Using GPAW and PBE, we calculated the net spin moments per atom for 16 crystals of space group P-6m2, and the table shows the results. One property here is not a result of the calculations at all: the mean atomic mass follows from the formula alone.

| crystal | mean atomic mass (u) | net moment per atom (μB) |
|---|---|---|
| Fe6SnAs | 66.09 | 1.79 |
| Mn2SbAs | 76.64 | 1.47 |
| Mn2CoCuGeSn | 70.62 | 1.07 |
| YMn6SiGe2Sn3 | 72.92 | 0.92 |
| AlInFe2Cu2 | 63.43 | 0.76 |
| ScCo4Si | 51.46 | 0.69 |
| Fe2BiP | 87.91 | 0.53 |
| CoAg3 | 95.64 | 0.45 |
| Co3Ge2 | 64.41 | 0.43 |
| CoRu2W | 111.23 | 0.39 |
| FePt9 | 181.16 | 0.38 |
| Co4GeBi | 86.22 | 0.33 |
| Co6WMo | 79.17 | 0.23 |
| TaVC2 | 63.98 | 0.18 |
| NiCu2Se3 | 70.45 | 0.10 |
| Mn4Te3Se | 85.19 | 0.00 |

Fe6SnAs has the largest net spin moment per atom in the table, at 1.79 μB, and Mn4Te3Se the smallest, at 0.00 μB. There is no clear trend linking net spin moment per atom and mean atomic mass among these crystals. Averaged over the 3 crystals that contain tin, the net spin moment per atom is 1.26 μB. Averaged over all the others, it is 0.46 μB.